The table lists the band gap and net spin moment per atom of 6 crystals that contain chlorine, all calculated with PBE0 in the unnamed plane-wave code. The crystal structures had been relaxed beforehand with rVV10.

```
crystal,band gap (eV),net moment per atom (μB)
VCl3 (R-3),0.000,0.0
TiGaCl6 (R3),2.879,0.1
CdNiCl4 (C2/m),5.113,0.3
TiFeCl6 (R3),2.541,0.5
CrCl3 (P3_212),4.674,0.8
MnCl3 (P3_212),2.285,1.0
```

No clear relation between the net spin moment per atom and the band gap appears in this table.